### Calculated density and maximum zone-centre phonon frequency without LO shift of crystals of space group P3m1

Below, 11 crystals of space group P3m1 are listed together with their density and maximum zone-centre phonon frequency without LO shift. All values were computed in UPET with PET-OMat-S.

| crystal | density (g/cm³) | max. phonon at Γ, no LO shift (cm⁻¹) |
|---|---|---|
| EuGeN2 | 6.4 | 693.10 |
| TiTaC | 9.8 | 613.67 |
| Ti2Nb3CrN6 | 6.9 | 557.94 |
| GaBSb2 | 5.6 | 505.45 |
| SiGe2Sn | 4.7 | 365.07 |
| Mg2Cu4Te3S3 | 4.7 | 363.44 |
| Zn5PbS6 | 4.5 | 328.42 |
| Zn4TeSe2S | 5.0 | 295.09 |
| Cd5PbS6 | 4.8 | 285.94 |
| Cd2Hg2SeS3 | 6.0 | 270.65 |
| InCuSn | 7.5 | 164.79 |

The density ranges from 4.5 g/cm³ for Zn5PbS6 to 9.8 g/cm³ for TiTaC. No clear relation between density and maximum zone-centre phonon frequency without LO shift is apparent in this table. Separating the 5 crystals that contain sulfur from the others gives mean densities of 5.0 g/cm³ and 6.8 g/cm³, respectively.

Whether each of these crystals can actually be made is not established by such calculations. Some are known only on paper.